For 12 crystals that contain silicon, we calculated maximum atomic spin moment, density of states near the Fermi level and degree of spin polarisation near the Fermi level with optB88-vdW as implemented in VASP, and the results are collected below. The crystal structures had been relaxed beforehand, using PBEsol.

| crystal | max. spin moment of an atom (μB) | DOS within 0.2 eV of the Fermi level (states/eV per atom) | degree of spin polarisation (%) |
|---|---|---|---|
| Fe2Si (P6_3/mmc) | 2.0 | 1.0 | 40.74 |
| Mn2ZnNi4Si (R-3m) | 3.2 | 0.6 | 23.42 |
| TiMnSi2Pb2 (C2/m) | 3.5 | 0.7 | 25.29 |
| Hf2VRu3Si3 (Amm2) | 0.8 | 0.6 | 10.93 |
| HfMnSi2Pb2 (C2/m) | 3.5 | 0.6 | 29.28 |
| TiSi2SnC2 (Imm2) | 0.7 | 0.5 | 4.05 |
| MgMn2Ni4Si (R-3m) | 3.3 | 0.7 | 24.44 |
| Mn2SiGe (P2_1) | 1.1 | 0.7 | 46.11 |
| Ta2VRu3Si3 (Amm2) | 0.3 | 0.8 | 2.27 |
| Co3Pd2RuSi3 (Amm2) | 0.8 | 0.9 | 31.13 |
| Mn2Ni4AuSi (R-3m) | 3.3 | 0.7 | 26.60 |
| Co3Pd2PtSi3 (Amm2) | 0.4 | 0.9 | 35.49 |

A mean maximum atomic spin moment of 3.0 μB holds for the 6 crystals that contain manganese, while the rest average 0.8 μB. In this table, the density of states near the Fermi level and the maximum atomic spin moment show no clear relation to each other.

Whether all of these crystals can be made is not something these calculations show. A few of them exist only on paper.